For 11 crystals of space group C2, the band gaps were calculated with PBE+D3(BJ) in VASP 6.6.1. The results follow. Relaxation of the structures was done separately, with PBE, before the present calculations. The column of mean atomic mass derives from composition alone.

<table>
<tr><th>crystal</th><th>mean atomic mass (u)</th><th>band gap (eV)</th></tr>
<tr><td>Cu3Au7</td><td>157</td><td>0.00</td></tr>
<tr><td>Al3In2As5</td><td>69</td><td>0.81</td></tr>
<tr><td>Al3InB2As4P2</td><td>48</td><td>0.74</td></tr>
<tr><td>SiO2</td><td>20</td><td>5.65</td></tr>
<tr><td>Hg5Te3Se2</td><td>154</td><td>0.00</td></tr>
<tr><td>Au4Br2N3Cl</td><td>103</td><td>0.00</td></tr>
<tr><td>Mg2Ge2As3P</td><td>56</td><td>0.78</td></tr>
<tr><td>Si2GeSnO8</td><td>31</td><td>3.29</td></tr>
<tr><td>GaAuGeTe2Se2</td><td>107</td><td>0.30</td></tr>
<tr><td>Au4BrN3Cl2</td><td>98</td><td>0.17</td></tr>
<tr><td>Mg2Ge2AsP3</td><td>45</td><td>1.31</td></tr>
</table>

Crystals with a higher mean atomic mass tend to have a smaller band gap. The trend does not hold for Al3In2As5 against Al3InB2As4P2. Although Al3In2As5 has a higher mean atomic mass, 69 u compared with 48 u, its band gap of 0.81 eV is larger than the 0.74 eV of Al3InB2As4P2. Dividing the table by whether the crystals contain gold gives 4 crystals with a mean band gap of 0.12 eV and a remainder with a mean of 1.80 eV.

PBE+D3(BJ) usually underestimates band gaps relative to measurement.